For 10 point defects in crystals that contain indium, the distance to the site's neighbours and change in volume per atom given in the table were obtained from PBE calculations performed with VASP.

\begin{tabular}{lrrrr}
\hline
crystal & crystal structure & defect & mean distance to neighbours (Å) & change in volume (\%) \\
\hline
Al2Ga3InN6 & Cm & 16.7\% Ge & 1.9429 & 1.2 \\
Ga4InN5 & R3m & Zn-doped, cell of 30 atoms & 2.0572 & 0.2 \\
InHF2 & P4/mmm & 12.5\% O & 2.1503 & 0.9 \\
In8P3N5 & P3m1 & 11.1\% S & 2.5882 & 0.1 \\
GaInSbP & Pmm2 & As-doped, cell of 32 atoms & 2.5886 & -1.4 \\
In5AsP4 & I-4m2 & 20\% Cd & 2.6002 & -0.4 \\
InAs & zinc blende & 25\% Mg & 2.6283 & -2.0 \\
GaIn5As4P2 & Pm & Sn-doped, cell of 24 atoms & 2.6668 & 1.1 \\
Al2GaIn2As5 & R3m & Se-doped, cell of 30 atoms & 2.6864 & 1.2 \\
AlInS3 & R-3 & 12.5\% Cd & 2.7166 & 0.1 \\
\hline
\end{tabular}

A similar distance to the site's neighbours, 2.6002 Å for In5AsP4 with 20% Cd and 2.6283 Å for InAs with 25% Mg, does not imply a similar change in volume per atom: the values are -0.4 % and -2.0 %. No systematic connection between the distance to the site's neighbours and the change in volume per atom is apparent in these data. A mean change in volume per atom of 0.8 % is found for the 3 crystals that contain aluminium, against -0.2 % for the remaining crystals.